### Mean nearest-neighbour distance, density and maximum zone-centre phonon frequency without LO shift in a set of crystals that contain titanium

This table presents the mean nearest-neighbour distance, density and maximum zone-centre phonon frequency without LO shift of 14 crystals that contain titanium. The values were computed with PET-MAD-S 1.6 using UPET.

```
crystal        structure  mean nearest-neighbour distance (Å)  density (g/cm³)  max. phonon at Γ, no LO shift (cm⁻¹)
Ti2Ni       antifluorite                                 2.51             5.25                                   247
ScTi5              P-62m                                 2.90             4.24                                   250
Ti2W3               C2/m                                 2.72            13.40                                   260
TiPtGe2           Pmn2_1                                 2.57             9.64                                   297
TiAlRuW            F-43m                                 2.68            10.06                                   307
TiCu4Pt            F-43m                                 2.51            10.85                                   380
TiCdCu2S4          I-42m                                 2.33             4.31                                   398
TiNbV2Si4           Pmm2                                 2.53             5.19                                   436
BaTiO3               R3m                                 2.05             5.94                                   524
Zr2HfTiN4           C2/m                                 2.22             8.45                                   548
HfTi2N3           I4/mmm                                 2.10             8.43                                   576
Rb4TiPtF12         P-3m1                                 2.14             4.67                                   607
Ti2Ta2CN3           Pmm2                                 2.13            10.36                                   662
Na2TiMoO6         P4/mmm                                 2.02             4.14                                   848
```

A higher maximum zone-centre phonon frequency without LO shift is usually accompanied by a smaller mean nearest-neighbour distance in this table. An exception is TiAlRuW compared with Ti2Ni. Its maximum zone-centre phonon frequency without LO shift is higher: 307 cm⁻¹ versus 247 cm⁻¹. Its mean nearest-neighbour distance is larger: 2.68 Å versus 2.51 Å. The maximum zone-centre phonon frequency without LO shift is highest for Na2TiMoO6, with 848 cm⁻¹, and lowest for Ti2Ni, with 247 cm⁻¹. Those 3 crystals in the table that contain nitrogen average 595 cm⁻¹ in maximum zone-centre phonon frequency without LO shift, while the others average 414 cm⁻¹.